Calculations with revPBE in FLEUR MaX-R8.1 gave the densities of states near the Fermi level of 11 crystals that contain tungsten, which are listed in the table. All crystal structures came from an earlier relaxation with PBE. No calculation was needed for the mean atomic mass, which followed from the formula.

| crystal | structure | mean atomic mass (u) | DOS within 0.2 eV of the Fermi level (states/eV per atom) |
|---|---|---|---|
| WO2 | rutile | 71.9 | 0.31 |
| V2CrWN4 | P-3m1 | 49.2 | 0.39 |
| WP | WC type | 107.4 | 0.40 |
| Nb2WC3 | P-3m1 | 67.6 | 0.41 |
| HfW2N3 | P-3m1 | 98.0 | 0.41 |
| Ti2CrWN4 | P-3m1 | 48.4 | 0.42 |
| TiWN | P3m1 | 81.9 | 0.43 |
| Zr3W3Bi2 | R32 | 155.4 | 0.49 |
| WN | WC type | 98.9 | 0.52 |
| TaW | CsCl type | 182.4 | 0.73 |
| TaW | P2/m | 182.4 | 0.77 |

The density of states near the Fermi level ranged from 0.31 states/eV per atom for WO2 to 0.77 states/eV per atom for TaW (P2/m). In most pairs of crystals, the one with the higher density of states near the Fermi level also had the higher mean atomic mass.

An example that did not follow was Ti2CrWN4 against WO2. The density of states near the Fermi level was 0.42 states/eV per atom for Ti2CrWN4 and 0.31 states/eV per atom for WO2, yet the mean atomic mass of Ti2CrWN4 (48.4 u) was lower than that of WO2 (71.9 u). TiWN compared with WP is an exception too. Although the density of states near the Fermi level of TiWN is higher (0.43 states/eV per atom against 0.40 states/eV per atom), its mean atomic mass is lower: 81.9 u against 107.4 u.